The table below lists the elastic constant C44, bulk modulus and volume per atom of 15 crystals of four elements, and every value in it was calculated with PET-OMAD-S in UPET.

```
crystal              C44 (GPa)  bulk modulus (GPa)  volume per atom (Å³)
K2TaAsO6 (Fm-3m)        120.66                 185                 11.53
Y2ScAlN4 (R-3m)         112.87                 184                 11.97
ZrTa2Nb2N5 (I4/mmm)      78.11                 291                 10.74
Zn2AlCuS4 (I-42m)        47.36                  81                 18.63
Mg8Te3Se4S (R-3m)        39.18                  59                 21.93
Cu4Ag2AuSn (P3m1)        38.15                 115                 15.30
SnPbTeSe (R3m)           37.49                  45                 29.73
CuAg3Au2Sn6 (R-3)        26.68                  74                 21.85
ZnInPS (R3m)             25.84                  66                 22.59
Zn6Te2SeS3 (P31m)        21.94                  62                 22.53
ZnHgSiSe4 (I-4)          20.57                  40                 24.10
La2ZnNiS6 (R-3)          16.45                  76                 19.13
SiGe4Sn8Pb3 (P3m1)       15.54                  43                 31.69
InCuAu2Sb (P3m1)         10.08                  92                 19.71
Li3GaPbTe4 (P-43m)        6.64                  31                 30.70
```

If we sort the table by elastic constant C44, K2TaAsO6 comes out on top with 120.66 GPa, and Li3GaPbTe4 sits at the bottom with 6.64 GPa. In most cases, the crystal with the higher elastic constant C44 of a pair is also the one whose volume per atom is smaller, so one property tends to fall as the other rises. We should not expect the rule to hold for every pair. For SnPbTeSe and InCuAu2Sb, the elastic constant C44 values are 37.49 GPa and 10.08 GPa, so SnPbTeSe has the higher one, but the volume per atom values are 29.73 Å³ and 19.71 Å³, and the volume per atom of SnPbTeSe is larger. Cu4Ag2AuSn and SnPbTeSe are close in elastic constant C44, at 38.15 GPa and 37.49 GPa, but they differ clearly in volume per atom, which is 15.30 Å³ for Cu4Ag2AuSn and 29.73 Å³ for SnPbTeSe. These results do not tell us whether all of the crystals can really be made. Some of them have so far appeared only in calculations.